The following table covers 9 crystals of space group P-3m1. Their Poisson's ratio, shear modulus and bulk modulus are not measured values but results of PBEsol calculations that I carried out with the unnamed plane-wave code.

| crystal | Poisson's ratio | shear modulus (GPa) | bulk modulus (GPa) |
|---|---|---|---|
| ZrSi2N3 | 0.2279 | 165.37 | 248.8 |
| BaCd2P2 | 0.2500 | 34.96 | 58.3 |
| NiPdSn2 | 0.3453 | 43.29 | 125.5 |
| BaCd2Sb2 | 0.3278 | 16.20 | 41.7 |
| Hf2TaC2N | 0.2150 | 202.67 | 288.0 |
| Y2O3 | 0.3475 | 51.28 | 151.1 |
| Ni2SnBi | 0.3158 | 48.98 | 116.6 |
| Hf2PC | 0.3100 | 80.77 | 185.6 |
| BaCd2As2 | 0.2641 | 28.85 | 51.5 |

At 288.0 GPa, the bulk modulus of Hf2TaC2N is the highest in the set. The lowest bulk modulus belongs to BaCd2Sb2, with 41.7 GPa. Crystals with a higher bulk modulus mostly have a higher shear modulus as well. NiPdSn2 does not fit this tendency: its bulk modulus is higher than that of Ni2SnBi (125.5 GPa against 116.6 GPa), yet its shear modulus is lower (43.29 GPa against 48.98 GPa). Crystals that contain cadmium, of which there are 3, average 50.5 GPa in bulk modulus, while the others average 185.9 GPa. The bulk modulus decreases steadily along BaCd2P2 58.3 GPa, BaCd2As2 51.5 GPa, BaCd2Sb2 41.7 GPa, where only one element changes, descending one group.